Distance to the site's neighbours, density of states near the Fermi level and change in volume per atom of point defects in crystals that contain nitrogen

For each of 9 point defects in crystals that contain nitrogen, the table shows the distance to the site's neighbours, density of states near the Fermi level and change in volume per atom. These are calculated values (PBEsol, VASP 6.6.1).

```
crystal	crystal structure	defect	mean distance to neighbours (Å)	DOS within 0.4 eV of the Fermi level (states/eV per atom)	change in volume (%)
In4Sb3N	P-4m2	12.5% Cd	2.46	0.2	-0.6
Hf2TaNbN4	P-6m2	Na-doped, cell of 32 atoms	2.29	0.3	-0.2
Cu2NF	P-4m2	25% C	1.87	0.3	-0.9
Zr2TiN3	P-3m1	Nb-doped, cell of 24 atoms	2.20	0.3	0.8
Zr2TaNbN4	Pmm2	Ti-doped, cell of 32 atoms	2.19	0.4	-0.5
ZrHf2TiN4	I4/mmm	O-doped, cell of 32 atoms	2.32	0.4	0.2
Ta3CrMo2N6	P3m1	16.7% O	2.28	0.5	0.5
TiCrN2	P4/mmm	25% Mo	2.14	0.5	1.6
Zr3CN	R3c	S-doped, cell of 30 atoms	2.46	0.6	2.7
```

Sorting by distance to the site's neighbours leaves the change in volume per atom scattered without a visible pattern.